**Mean nearest-neighbour distance and surface energy computed for films with (0001) faces that contain silver**

For 7 films with (0001) faces that contain silver we calculated the mean nearest-neighbour distance and surface energy with EAM, using LAMMPS 22 Jul 2025, and the results are collected in the table below.

| crystal | crystal structure | film | mean nearest-neighbour distance (Å) | surface energy (J/m²) |
|---|---|---|---|---|
| AgAu2(0001) | CdI2 type | 7.0 Å | 2.8373 | 1.1 |
| Ag2Au7(0001) | P-31m | 14.2 Å | 2.8183 | 1.0 |
| Ag3Au(0001) | P6_3/mmc | 7.0 Å | 2.8304 | 0.9 |
| AlAg(0001) | R-3m | 9.0 Å | 2.8495 | 0.8 |
| Ag3Au2(0001) | R-3m | 11.8 Å | 2.8508 | 0.8 |
| Ag2Au(0001) | CdI2 type | 21.7 Å | 2.8587 | 0.8 |
| Ag(0001) | hcp | 9.6 Å | 2.8656 | 0.6 |

The mean nearest-neighbour distance tends to run against the surface energy, being smaller for most crystals whose surface energy is higher. AgAu2(0001) and Ag2Au7(0001) go against this tendency: with a surface energy of 1.1 J/m², AgAu2(0001) exceeds Ag2Au7(0001) (1.0 J/m²) in this respect, yet its mean nearest-neighbour distance, 2.8373 Å, is larger than that of Ag2Au7(0001), 2.8183 Å. AgAu2(0001) stands out with the highest surface energy, 1.1 J/m², whereas the lowest value, 0.6 J/m², is found for Ag(0001).